Density, maximum zone-centre phonon frequency without LO shift and mean nearest-neighbour distance of crystals of space group P2_1/c

The density, maximum zone-centre phonon frequency without LO shift and mean nearest-neighbour distance of 11 crystals of space group P2_1/c were computed with PET-MAD-S 1.6 in UPET 0.3.1. The table collects the results.

```
crystal   density (g/cm³)  max. phonon at Γ, no LO shift (cm⁻¹)  mean nearest-neighbour distance (Å)
AgIrTe4               8.7                                 161.3                                2.727
CdSb4                 6.1                                 171.4                                2.858
HfSe2                 7.9                                 250.5                                2.649
IrSnSe               10.6                                 250.9                                2.531
CaBeS4                2.6                                 459.9                                2.259
Na3LuF6               4.4                                 487.1                                2.161
WMoC                 13.0                                 686.6                                2.105
ZnSiN2                4.7                                 914.6                                1.797
BeAgN                 6.3                                 934.2                                1.839
BeCuN                 4.8                                 954.2                                1.730
LiScI2N2              3.3                                1884.9                                2.160
```

LiScI2N2 has the highest maximum zone-centre phonon frequency without LO shift, at 1884.9 cm⁻¹, and AgIrTe4 the lowest, at 161.3 cm⁻¹. The mean nearest-neighbour distance tends to be smaller in crystals whose maximum zone-centre phonon frequency without LO shift is higher. Compare LiScI2N2 and ZnSiN2. The maximum zone-centre phonon frequency without LO shift is 1884.9 cm⁻¹ for LiScI2N2 and 914.6 cm⁻¹ for ZnSiN2. The mean nearest-neighbour distance of LiScI2N2, 2.160 Å, is nevertheless larger than that of ZnSiN2, 1.797 Å. The mean maximum zone-centre phonon frequency without LO shift is 1172.0 cm⁻¹ over the 4 crystals that contain nitrogen and 352.5 cm⁻¹ over the remaining ones.